For 14 crystals that contain bismuth, we calculated the density, formation energy and volume per atom with PBE+D3(BJ) in GPAW, and the results are gathered in the table below. Unlike the other columns, the mean atomic mass needs no calculation of the crystal. The formula fixes it.

```
crystal,structure,density (g/cm³),mean atomic mass (u),formation energy (eV/atom),volume per atom (Å³)
AuBiH4,Cmmm,8.92,68.3,0.4575,12.7
BiSe3,P4/mmm,7.31,111.5,0.1733,25.3
AuBiSbCl,P3m1,9.26,140.8,0.0019,25.2
BiSe,wurtzite,7.99,144.0,-0.0078,29.9
VBiTe4,P-6m2,7.94,128.4,-0.0725,26.8
Bi3SbTe6,R-3m,7.65,151.4,-0.1986,32.9
PtBi2,P31m,13.39,204.3,-0.2210,25.3
Bi4AsTe4Cl,C2/m,7.73,145.7,-0.2523,31.3
InBi2SbS6,Cm,5.95,84.7,-0.4443,23.6
ScCuBi2Se5,P3m1,6.85,102.4,-0.6450,24.8
BaLiBi,P-62m,6.01,117.8,-0.8252,32.5
Hg3Bi2S2Cl8,C2/m,5.66,91.2,-0.8618,26.7
Bi3As5O12,P1,6.01,59.7,-1.1756,16.5
BaBiS2F,P4/nmm,5.81,85.9,-1.8745,24.5
```

Bi3SbTe6 has the largest volume per atom of the table, 32.9 Å³. At the other end is AuBiH4, with 12.7 Å³. There is a general tendency for the mean atomic mass to be higher in crystals whose volume per atom is larger. Not every pair follows this. Although BaLiBi has a larger volume per atom than PtBi2 (32.5 Å³ against 25.3 Å³), its mean atomic mass is lower (117.8 u against 204.3 u). Likewise, Hg3Bi2S2Cl8 and AuBiSbCl do not follow the tendency. With 26.7 Å³, the volume per atom of Hg3Bi2S2Cl8 is larger than the 25.2 Å³ of AuBiSbCl, but its mean atomic mass of 91.2 u is lower than the 140.8 u found for AuBiSbCl. The 3 crystals that contain tellurium have a mean volume per atom of 30.3 Å³, while the others have a mean of 24.3 Å³. Although AuBiSbCl and PtBi2 share nearly the same volume per atom, 25.2 Å³ and 25.3 Å³, they differ clearly in mean atomic mass, which is 140.8 u for AuBiSbCl and 204.3 u for PtBi2.